# Minimum direct gap and ionisation energy of single layers, calculated values

The following table holds 15 single layers together with their minimum direct gap and ionisation energy, all calculated by me with HSE06 in VASP 6.6.1. I took the crystal structures from earlier relaxations with LDA.

```
crystal    minimum direct gap (eV)  ionisation energy (eV)
ZnCd2Cl6                      5.82                    8.72
Zr2PtSnS8                     1.81                    6.84
Bi2S3                         2.04                    6.78
ScInSe3                       1.34                    6.66
GaInSe3                       0.86                    6.40
Bi2Se3                        1.80                    6.28
WMoS4                         2.44                    6.21
MoSeS                         2.30                    5.96
ZrSe2                         1.85                    5.95
WMoSe4                        2.17                    5.61
Bi3SbTe6                      1.55                    5.52
PbO                           3.67                    5.38
WMoTe4                        1.73                    5.11
SnS                           1.84                    4.99
SnSe                          1.62                    4.86
```

No clear tendency links the ionisation energy to the minimum direct gap among these crystals. Nearly the same minimum direct gap does not mean the same ionisation energy here: Zr2PtSnS8 has 1.81 eV and 6.84 eV, SnS has 1.84 eV and 4.99 eV.